## Bulk modulus, Young's modulus and minimum optical phonon frequency of crystals that contain silicon

The table below collects the bulk modulus, Young's modulus and minimum optical phonon frequency for 13 crystals that contain silicon, computed with LDA in VASP.

| crystal | bulk modulus (GPa) | Young's modulus (GPa) | min. optical phonon at Γ (cm⁻¹) |
|---|---|---|---|
| HfSiO4 (I-4m2) | 224 | 199.6 | 179 |
| SiPbO3 (cubic perovskite) | 236 | 350.6 | 150 |
| WMoSi4 (C2/m) | 231 | 460.8 | 164 |
| TiCoNi2Si2 (Pmc2_1) | 206 | 158.5 | 106 |
| Si2Ge3Sn (Imm2) | 74 | 120.6 | 63 |
| Mg2SiGeN4 (Pc) | 177 | 245.6 | 184 |
| SiSn (Pmma) | 63 | 87.8 | 29 |
| SiGeSn2 (Pmm2) | 60 | 84.8 | 52 |
| Si3SnC4 (P-43m) | 203 | 365.3 | 221 |
| SnSiO4 (Pc) | 35 | 60.5 | 50 |
| CaHfSi2 (Amm2) | 105 | 171.6 | 163 |
| Si2Pb3C (I-4m2) | 61 | 69.2 | 34 |
| WMoSi4 (Cmmm) | 239 | 472.2 | 179 |

Broadly, crystals with a higher Young's modulus also have a higher minimum optical phonon frequency, though not every pair follows this. Not every pair fits. With 460.8 GPa, WMoSi4 (C2/m) has a higher Young's modulus than Mg2SiGeN4 (245.6 GPa), and still its minimum optical phonon frequency of 164 cm⁻¹ is lower than that of Mg2SiGeN4, 184 cm⁻¹. If we look down the minimum optical phonon frequency column, Si3SnC4 has the highest minimum optical phonon frequency, 221 cm⁻¹, while SiSn has the lowest minimum optical phonon frequency, 29 cm⁻¹. Split the table into the 5 crystals that contain tin and the others, and the mean minimum optical phonon frequency is 83 cm⁻¹ for the first group and 145 cm⁻¹ for the second.